Here we present surface energy and mean nearest-neighbour distance for 16 films that contain aluminium, all calculated with PET-OMat-S in UPET 0.3.1.

| crystal | crystal structure | film | surface energy (J/m²) | mean nearest-neighbour distance (Å) |
|---|---|---|---|---|
| AlBN2(010) | Cm | 8.2 Å | 1.403 | 1.5723 |
| AlGaO3(001) | C2/m | 11.1 Å | 1.151 | 1.8026 |
| LiAlS2(11-20) | P3m1 | 9.4 Å | 0.271 | 2.2346 |
| Ta2AlC(11-20) | P6_3/mmc | 6.1 Å | 2.630 | 2.2626 |
| Al5As2P3(100) | Imm2 | 4.0 Å | 0.643 | 2.3341 |
| AlP(11-20) | wurtzite | 5.8 Å | 0.840 | 2.3413 |
| Al2Ga2SbAs3(11-20) | R3m | 4.2 Å | 0.445 | 2.4569 |
| TiNbAl2Ru4(10-10) | R-3m | 6.3 Å | 2.671 | 2.5333 |
| AlGa4Sb2As3(11-20) | R3m | 6.2 Å | 0.503 | 2.5387 |
| Al6Co(010) | Immm | 9.4 Å | 1.117 | 2.5897 |
| CaAl2Ge2(10-11) | P-3m1 | 6.5 Å | 0.851 | 2.5992 |
| TaAlGa2(100) | I-4m2 | 3.8 Å | 1.575 | 2.6454 |
| VAl3(100) | I4/mmm | 7.5 Å | 1.828 | 2.6553 |
| Al4InSb5(100) | Imm2 | 6.7 Å | 0.504 | 2.7061 |
| Al2InSb3(100) | Imm2 | 6.7 Å | 0.475 | 2.7165 |
| ZrHfAl6(100) | I4mm | 8.0 Å | 1.603 | 2.8240 |

The mean nearest-neighbour distance ranges from 1.5723 Å for AlBN2(010) to 2.8240 Å for ZrHfAl6(100). The surface energy does not follow the mean nearest-neighbour distance in any obvious way here. For TiNbAl2Ru4(10-10) and AlGa4Sb2As3(11-20), the mean nearest-neighbour distance is almost the same (2.5333 Å and 2.5387 Å), while the surface energy differs markedly (2.671 J/m² and 0.503 J/m²).